## Comparison of crystals of space group Pm by calculated density and volume per atom

The table collects the calculated density and volume per atom of 15 crystals of space group Pm, obtained with PET-MAD-S 1.6 as implemented in UPET. It should be kept in mind that the mean atomic mass follows from the formula and is not a calculated result.

```json
[
  {"crystal": "NaZrAl4", "density (g/cm³)": 3.22, "volume per atom (Å³)": 19.083, "mean atomic mass (u)": 37.02},
  {"crystal": "Si4GeC3", "density (g/cm³)": 3.68, "volume per atom (Å³)": 12.462, "mean atomic mass (u)": 27.63},
  {"crystal": "Al6In2As5N3", "density (g/cm³)": 4.58, "volume per atom (Å³)": 18.311, "mean atomic mass (u)": 50.51},
  {"crystal": "Al2InBAs4", "density (g/cm³)": 4.62, "volume per atom (Å³)": 21.532, "mean atomic mass (u)": 59.91},
  {"crystal": "Ga4SbAs2P", "density (g/cm³)": 5.13, "volume per atom (Å³)": 23.531, "mean atomic mass (u)": 72.68},
  {"crystal": "AlGa2AsN4", "density (g/cm³)": 5.22, "volume per atom (Å³)": 11.819, "mean atomic mass (u)": 37.17},
  {"crystal": "HfSi2Ge3N8", "density (g/cm³)": 5.42, "volume per atom (Å³)": 12.348, "mean atomic mass (u)": 40.33},
  {"crystal": "In4Sb2AsP", "density (g/cm³)": 5.47, "volume per atom (Å³)": 30.712, "mean atomic mass (u)": 101.09},
  {"crystal": "Ge4Sn2Te4SeS", "density (g/cm³)": 5.71, "volume per atom (Å³)": 27.873, "mean atomic mass (u)": 95.78},
  {"crystal": "K2TaNbO6", "density (g/cm³)": 5.75, "volume per atom (Å³)": 12.930, "mean atomic mass (u)": 44.80},
  {"crystal": "YScAlInN4", "density (g/cm³)": 5.90, "volume per atom (Å³)": 11.678, "mean atomic mass (u)": 41.46},
  {"crystal": "Hf3Ti5Si8", "density (g/cm³)": 6.62, "volume per atom (Å³)": 15.657, "mean atomic mass (u)": 62.47},
  {"crystal": "SiGePb4C2", "density (g/cm³)": 7.97, "volume per atom (Å³)": 24.848, "mean atomic mass (u)": 119.19},
  {"crystal": "CuAg5Sb2", "density (g/cm³)": 9.38, "volume per atom (Å³)": 18.722, "mean atomic mass (u)": 105.80},
  {"crystal": "NbW2CN2", "density (g/cm³)": 12.32, "volume per atom (Å³)": 11.242, "mean atomic mass (u)": 83.44}
]
```

The density is highest for NbW2CN2 (12.32 g/cm³) and lowest for NaZrAl4 (3.22 g/cm³). A broad positive relation between mean atomic mass and density is seen: the crystals with a higher mean atomic mass mostly show a higher density. Counter to the trend, Ga4SbAs2P shows a density of 5.13 g/cm³, which is lower than the 5.90 g/cm³ found for YScAlInN4, even though Ga4SbAs2P has the higher mean atomic mass (72.68 u against 41.46 u). For Ga4SbAs2P, a higher mean atomic mass is found than for YScAlInN4, yet its density is lower. Its atoms take up more room, at 23.531 Å³ against 11.678 Å³, and this accounts for the difference.